# Band gap and ionisation energy in a set of films with (110) faces that contain silicon

The table gives calculated band gap and ionisation energy for 11 films with (110) faces that contain silicon. The calculations were done in GPAW 26.7.0 at the HSE06@PBE level. For the crystal structures we relied on a previous relaxation done with PBEsol.

```
crystal        crystal structure                    film  band gap (eV)  ionisation energy (eV)
Mg2Si(110)          antifluorite                  11.2 Å          0.736                     4.2
SiSn(110)            zinc blende        12.7 Å, H-capped          1.511                     4.8
Si3Ge(110)                Pmn2_1        10.4 Å, H-capped          1.949                     5.3
Si(110)                     C2/m         6.5 Å, H-capped          2.803                     5.6
MgSiAs2(110)               I-42d                  12.6 Å          1.620                     5.7
SiC(110)             zinc blende        12.3 Å, H-capped          2.745                     5.7
ZrSiSeO3(110)                  –  9 Å, Se at the surface          2.430                     5.8
MgSiP2(110)                I-42d                   4.1 Å          2.023                     6.0
HfSiO4(110)                F-43m                   5.8 Å          2.697                     6.7
Y2Si2O7(110)                C2/m                  16.1 Å          5.984                     7.7
SiGeO4(110)               I4_1md                   8.6 Å          4.874                     9.8
```

The band gap ranges from 0.736 eV for Mg2Si(110) up to 5.984 eV for Y2Si2O7(110). In general, the ionisation energy and the band gap go up together, although not in every case. This does not hold for MgSiP2(110) and Si(110), though: the ionisation energy of MgSiP2(110) is higher (6.0 eV compared with 5.6 eV), yet its band gap is smaller than that of Si(110) (2.023 eV compared with 2.803 eV).